Computed longitudinal speed of sound, lattice parameter a and Poisson's ratio for crystals with the fcc structure

PET-OMat-S calculations performed in UPET provide the longitudinal speed of sound, lattice parameter a and Poisson's ratio of the 8 crystals with the fcc structure collected here.

```json
[
  {"crystal": "Y", "longitudinal speed of sound (km/s)": 3.536, "a (Å)": 5.06, "Poisson's ratio": 0.30},
  {"crystal": "Al", "longitudinal speed of sound (km/s)": 6.408, "a (Å)": 4.04, "Poisson's ratio": 0.34},
  {"crystal": "Ca", "longitudinal speed of sound (km/s)": 4.217, "a (Å)": 5.52, "Poisson's ratio": 0.29},
  {"crystal": "Zr", "longitudinal speed of sound (km/s)": 4.274, "a (Å)": 4.53, "Poisson's ratio": 0.35},
  {"crystal": "Fe", "longitudinal speed of sound (km/s)": 5.144, "a (Å)": 3.46, "Poisson's ratio": 0.14},
  {"crystal": "Re", "longitudinal speed of sound (km/s)": 5.163, "a (Å)": 3.92, "Poisson's ratio": 0.29},
  {"crystal": "Mg", "longitudinal speed of sound (km/s)": 4.972, "a (Å)": 4.50, "Poisson's ratio": 0.31},
  {"crystal": "Pd", "longitudinal speed of sound (km/s)": 4.242, "a (Å)": 3.94, "Poisson's ratio": 0.39}
]
```

Among these crystals, Al has the highest longitudinal speed of sound (6.408 km/s) and Y the lowest longitudinal speed of sound (3.536 km/s). Longitudinal speed of sound and lattice parameter a are negatively correlated in this set: crystals whose longitudinal speed of sound is higher mostly have a smaller lattice parameter a. Al and Fe run counter to this tendency. With 6.408 km/s, Al has a higher longitudinal speed of sound than Fe with 5.144 km/s, but a larger lattice parameter a: 4.04 Å compared with 3.46 Å. Although the longitudinal speed of sound of Ca, 4.217 km/s, is almost equal to that of Pd, 4.242 km/s, their lattice parameters a differ clearly, at 5.52 Å and 3.94 Å.